Below are calculated values of distance to the site's neighbours, change in volume per atom and substitution energy for 14 lead-doped crystals. All calculations used PET-OMat-S in UPET 0.3.1.

<table>
<tr><th>crystal</th><th>crystal structure</th><th>defect</th><th>mean distance to neighbours (Å)</th><th>change in volume (%)</th><th>substitution energy (eV)</th></tr>
<tr><td>LiBi</td><td>P4/mmm</td><td>Pb-doped, cell of 32 atoms</td><td>3.281</td><td>-0.2</td><td>0.11</td></tr>
<tr><td>InBP2</td><td>R3m</td><td>Pb-doped, cell of 28 atoms</td><td>2.596</td><td>0.7</td><td>1.24</td></tr>
<tr><td>AlNi2AuSb2</td><td>R3m</td><td>Pb-doped, cell of 24 atoms</td><td>2.620</td><td>0.9</td><td>0.77</td></tr>
<tr><td>GaIn4Sb5</td><td>R3m</td><td>Pb-doped, cell of 30 atoms</td><td>2.974</td><td>1.2</td><td>0.68</td></tr>
<tr><td>La2CuAgSi2</td><td>P-6m2</td><td>Pb-doped, cell of 24 atoms</td><td>2.645</td><td>1.7</td><td>0.29</td></tr>
<tr><td>Cd</td><td>hcp</td><td>Pb-doped, +2% biaxial strain in the (0001) plane, cell of 36 atoms</td><td>3.267</td><td>1.7</td><td>0.33</td></tr>
<tr><td>Sc5GaN6</td><td>C2/m</td><td>Pb-doped, cell of 36 atoms</td><td>2.346</td><td>1.8</td><td>7.05</td></tr>
<tr><td>La3Ga2In3Tl</td><td>P3</td><td>Pb-doped, cell of 27 atoms</td><td>3.296</td><td>1.9</td><td>0.17</td></tr>
<tr><td>In2CdO4</td><td>spinel</td><td>Pb-doped, cell of 28 atoms</td><td>2.301</td><td>2.0</td><td>2.06</td></tr>
<tr><td>Rh</td><td>fcc</td><td>Pb-doped, cell of 27 atoms</td><td>2.782</td><td>2.3</td><td>1.10</td></tr>
<tr><td>TiAl2</td><td>I4_1/amd</td><td>Pb-doped, cell of 24 atoms</td><td>2.930</td><td>2.9</td><td>1.74</td></tr>
<tr><td>CsAl3</td><td>I-4m2</td><td>Pb-doped, cell of 24 atoms</td><td>2.853</td><td>3.0</td><td>-0.12</td></tr>
<tr><td>GaAlAs2</td><td>Cm</td><td>Pb-doped, cell of 24 atoms</td><td>2.738</td><td>3.3</td><td>1.77</td></tr>
<tr><td>AlGaO3</td><td>C2/m</td><td>Pb-doped, cell of 30 atoms</td><td>2.150</td><td>5.4</td><td>7.10</td></tr>
</table>

Crystals with a larger distance to the site's neighbours mostly have a lower substitution energy. One exception is Pb-doped TiAl2 against Pb-doped La2CuAgSi2: Pb-doped TiAl2 has the larger distance to the site's neighbours (2.930 Å against 2.645 Å), yet its substitution energy is higher (1.74 eV against 0.29 eV). Pb-doped La3Ga2In3Tl has the largest distance to the site's neighbours in the table, 3.296 Å, and Pb-doped AlGaO3 the smallest, 2.150 Å. With a distance to the site's neighbours of 2.346 Å for Pb-doped Sc5GaN6 and 2.301 Å for Pb-doped In2CdO4, the two are almost equal in distance to the site's neighbours. Their substitution energy, at 7.05 eV and 2.06 eV, is not.

Conventions: neutral defects, atoms exchanged with the pure elements.